Worked example: effective electron mass, minimum direct gap and lattice parameter a of crystals of space group I-4m2

In this exercise we look at 11 crystals of space group I-4m2. For each one, the effective electron mass, minimum direct gap and lattice parameter a were calculated with PBEsol+D3(BJ), using SIESTA 5.4.2.

| crystal | electron mass (mₑ) | minimum direct gap (eV) | a (Å) |
|---|---|---|---|
| Cd4HgSe5 | 0.03 | 0.339 | 4.30 |
| Zn2HgTe2Se | 0.04 | 0.381 | 4.29 |
| Al4GaSb2As3 | 0.16 | 0.734 | 4.14 |
| ZnCd4Se5 | 0.07 | 0.770 | 4.22 |
| Al3Sb2As | 0.16 | 0.988 | 4.23 |
| Mg2HgTe2Se | 0.10 | 1.006 | 4.50 |
| MgCd4Se5 | 0.09 | 1.014 | 4.28 |
| Al4GaAs3N2 | 0.18 | 1.075 | 3.70 |
| Zn5Te2S3 | 0.13 | 1.261 | 4.01 |
| Zn5SeS4 | 0.17 | 2.135 | 3.82 |
| Mg5SeS4 | 0.24 | 3.102 | 4.03 |

If we sort by effective electron mass, Mg5SeS4 comes out on top with 0.24 mₑ and Cd4HgSe5 ends up last with 0.03 mₑ. Comparing the columns, crystals with a larger effective electron mass mostly have a larger minimum direct gap as well. A departure from this is found for Al4GaSb2As3 and MgCd4Se5. Although the effective electron mass of Al4GaSb2As3 is larger (0.16 mₑ versus 0.09 mₑ), its minimum direct gap is smaller (0.734 eV versus 1.014 eV).